**Crystals of space group Imm2, Young's modulus, longitudinal speed of sound and Poisson's ratio**

The 10 crystals of space group Imm2 in the table are listed with their Young's modulus, longitudinal speed of sound and Poisson's ratio. These were obtained from calculations with MACE-MPA-0 in MACE.

\begin{tabular}{lrrr}
\hline
crystal & Young's modulus (GPa) & longitudinal speed of sound (km/s) & Poisson's ratio \\
\hline
Mg2Zn2CdSe5 & 50.3 & 4.11 & 0.3248 \\
MgZn2Hg2S5 & 56.9 & 4.10 & 0.3344 \\
AlCuAg & 62.8 & 4.15 & 0.3938 \\
Sr6GeSnO2 & 78.2 & 4.39 & 0.2248 \\
MgZn4S3O2 & 86.3 & 5.47 & 0.3155 \\
Ga3As2P & 100.9 & 5.14 & 0.2706 \\
LuYAl2O6 & 215.4 & 6.57 & 0.2992 \\
YScInN3 & 263.4 & 7.13 & 0.2444 \\
Ta3As2P & 308.9 & 5.55 & 0.2454 \\
Fe3NiB4 & 353.2 & 7.73 & 0.2562 \\
\hline
\end{tabular}

Crystals with a higher Young's modulus mostly have a higher longitudinal speed of sound as well. MgZn2Hg2S5 and Mg2Zn2CdSe5 run against this tendency. MgZn2Hg2S5 has the higher Young's modulus, 56.9 GPa against 50.3 GPa, but its longitudinal speed of sound, 4.10 km/s, is lower than the 4.11 km/s of Mg2Zn2CdSe5. For the 3 crystals that contain magnesium, the Young's modulus averages 64.5 GPa, compared with 197.5 GPa for all others. Highest value of Young's modulus: Fe3NiB4, 353.2 GPa. Lowest value: Mg2Zn2CdSe5, 50.3 GPa.